**Comparing maximum zone-centre phonon frequency without LO shift, density and effective electron mass among crystals that contain gallium**

The following table gives calculated values for the maximum zone-centre phonon frequency without LO shift, density and effective electron mass of 18 crystals that contain gallium. The calculations were carried out in the unnamed code with PBEsol.

```
crystal              max. phonon at Γ, no LO shift (cm⁻¹)  density (g/cm³)  electron mass (mₑ)
Ba2Sc3GaO8 (P3)                                       875              4.1                0.49
Sc2GaN3 (P-3m1)                                       648              5.3                0.38
LuAl2GaO6 (Cm)                                        798              6.0                0.36
GaAgO2 (R-3m)                                         653              7.3                0.33
Y2ScGaN4 (Cm)                                         602              5.8                0.30
ScGa2InO6 (P-3m1)                                     667              5.8                0.30
GaInGeO4 (R3m)                                        659              5.8                0.26
Ga2O3 (C2/m)                                          734              5.9                0.23
Y2Al5GaN8 (P4/mmm)                                    816              5.0                0.22
Al2GaInN4 (P-42m)                                     667              5.2                0.21
Mg2GaAuS4 (I-42m)                                     355              4.3                0.18
Zn2GaCuS4 (I-42m)                                     352              4.3                0.15
GaInCdO4 (R3m)                                        603              6.7                0.15
YGa2InN4 (P3m1)                                       660              5.9                0.13
YGaP2 (P3m1)                                          346              3.6                0.11
Ga6SbAsP4 (Cm)                                        372              4.7                0.09
Ga2Cu2Te3S (C2)                                       304              5.8                0.06
AlGa2Sb2As (C222_1)                                   343              5.1                0.03
```

Among these crystals, the maximum zone-centre phonon frequency without LO shift is highest for Ba2Sc3GaO8 and lowest for Ga2Cu2Te3S, with values of 875 cm⁻¹ and 304 cm⁻¹ respectively. There is a general tendency for the maximum zone-centre phonon frequency without LO shift to be higher where the effective electron mass is larger. The tendency does not hold for every pair. Compare Sc2GaN3 and Y2Al5GaN8: Sc2GaN3 has the larger effective electron mass (0.38 mₑ against 0.22 mₑ), while its maximum zone-centre phonon frequency without LO shift is lower (648 cm⁻¹ against 816 cm⁻¹).